Mean nearest-neighbour distance, minimum direct gap and phonon-limited hole mobility at 300 K for crystals of space group P3m1

VASP was used with r2SCAN to calculate the mean nearest-neighbour distance, minimum direct gap and phonon-limited hole mobility at 300 K of the 9 crystals of space group P3m1 tabulated below. For the mobility, the bands were fitted to HSE06 in VASP, and the electron–phonon couplings come from a GGA in Quantum ESPRESSO. Mean atomic masses are included for reference and are derived from the formulae, not from the calculations.

```json
[
  {"crystal": "HfZnN2", "mean nearest-neighbour distance (Å)": 2.029, "minimum direct gap (eV)": 3.028, "mean atomic mass (u)": 67.97, "hole mobility at 300 K (cm²/(V s))": 126.02},
  {"crystal": "Al2GaAsP2", "mean nearest-neighbour distance (Å)": 2.378, "minimum direct gap (eV)": 2.063, "mean atomic mass (u)": 43.43, "hole mobility at 300 K (cm²/(V s))": 203.07},
  {"crystal": "Al2InP3", "mean nearest-neighbour distance (Å)": 2.391, "minimum direct gap (eV)": 2.435, "mean atomic mass (u)": 43.62, "hole mobility at 300 K (cm²/(V s))": 109.25},
  {"crystal": "SiGe5", "mean nearest-neighbour distance (Å)": 2.426, "minimum direct gap (eV)": 0.665, "mean atomic mass (u)": 65.21, "hole mobility at 300 K (cm²/(V s))": 1982.75},
  {"crystal": "AlGa2As3", "mean nearest-neighbour distance (Å)": 2.454, "minimum direct gap (eV)": 1.238, "mean atomic mass (u)": 65.20, "hole mobility at 300 K (cm²/(V s))": 314.49},
  {"crystal": "AlIn2P3", "mean nearest-neighbour distance (Å)": 2.454, "minimum direct gap (eV)": 1.692, "mean atomic mass (u)": 58.26, "hole mobility at 300 K (cm²/(V s))": 180.60},
  {"crystal": "Al2InAs3", "mean nearest-neighbour distance (Å)": 2.480, "minimum direct gap (eV)": 1.375, "mean atomic mass (u)": 65.59, "hole mobility at 300 K (cm²/(V s))": 279.36},
  {"crystal": "AlIn2As3", "mean nearest-neighbour distance (Å)": 2.544, "minimum direct gap (eV)": 0.687, "mean atomic mass (u)": 80.23, "hole mobility at 300 K (cm²/(V s))": 399.96},
  {"crystal": "AlIn2Sb3", "mean nearest-neighbour distance (Å)": 2.752, "minimum direct gap (eV)": 0.549, "mean atomic mass (u)": 103.65, "hole mobility at 300 K (cm²/(V s))": 902.02}
]
```

There is a broad tendency for a higher phonon-limited hole mobility at 300 K to go with a smaller minimum direct gap. The trend does not hold for HfZnN2 and Al2InP3. Although HfZnN2 has the higher phonon-limited hole mobility at 300 K of the two (126.02 cm²/(V s) versus 109.25 cm²/(V s)), its minimum direct gap of 3.028 eV is larger than that of Al2InP3 (2.435 eV). The highest phonon-limited hole mobility at 300 K in the table belongs to SiGe5 (1982.75 cm²/(V s)), and the lowest to Al2InP3 (109.25 cm²/(V s)). Along AlIn2P3 180.60 cm²/(V s), AlIn2As3 399.96 cm²/(V s), AlIn2Sb3 902.02 cm²/(V s), where one element is swapped for its heavier group neighbour at each step, the phonon-limited hole mobility at 300 K rises steadily.